# Estimated Vickers hardness and Poisson's ratio for a set of crystals that contain phosphorus

This table contains estimated Vickers hardness and Poisson's ratio of 8 crystals that contain phosphorus. The values come from MACE-MPA-0 calculations run in MACE. Calculations of this type leave open whether these crystals can all be made. Some of them have so far existed only on paper.

```
crystal	structure	estimated Vickers hardness (GPa)	Poisson's ratio
Ga4InP5	I-4	6.1	0.2784
Al2In2SbAs2P	Pmm2	4.1	0.3066
GaIn5As4P2	Pm	3.7	0.3134
Al3PN2	Cmc2_1	9.6	0.3053
AlGa2In2P5	R3m	5.5	0.2933
Ga6In2SbAsP6	P1	5.3	0.2841
Al3InSbAs2P	Pmm2	4.4	0.3092
Al6Ga2As7P	Cm	5.4	0.3073
```

A higher estimated Vickers hardness mostly goes with a lower Poisson's ratio in this table. Al3PN2 and Ga6In2SbAsP6 do not follow this tendency. Al3PN2 has the higher estimated Vickers hardness (9.6 GPa against 5.3 GPa), but its Poisson's ratio is higher (0.3053 against 0.2841). The mean Poisson's ratio is 0.3043 among the 5 crystals that contain aluminium and 0.2920 among the rest.